Here we report calculated longitudinal speed of sound, shear modulus, transverse speed of sound and volume per atom for 9 crystals that contain lead. All values come from MACE-MPA-0 calculations run in MACE.

| crystal | structure | longitudinal speed of sound (km/s) | shear modulus (GPa) | transverse speed of sound (km/s) | volume per atom (Å³) |
|---|---|---|---|---|---|
| HfSi3PbO9 | P-6c2 | 5.6 | 48.21 | 3.062 | 14.16 |
| LaSnPb2 | P4/mmm | 2.9 | 20.73 | 1.483 | 29.59 |
| Sr2RuPbO6 | P4/mmm | 5.4 | 59.89 | 2.978 | 14.25 |
| Pb4Te3S | Pm-3m | 2.9 | 19.94 | 1.614 | 33.72 |
| InPb2N | P6_3/mmc | 2.3 | 10.52 | 1.067 | 24.42 |
| FeGePb | Pbcm | 2.9 | 23.16 | 1.529 | 18.76 |
| Si2Ge2SnPb | Cm | 3.8 | 20.42 | 1.931 | 26.64 |
| SrCa2PbO | P4/mmm | 4.4 | 36.57 | 2.659 | 25.10 |
| TaAlPb2O6 | Fm-3m | 5.4 | 80.39 | 2.908 | 12.54 |

The longitudinal speed of sound and the transverse speed of sound largely go together in this set: a higher longitudinal speed of sound usually comes with a higher transverse speed of sound. The transverse speed of sound is highest for HfSi3PbO9 (3.062 km/s) and lowest for InPb2N (1.067 km/s).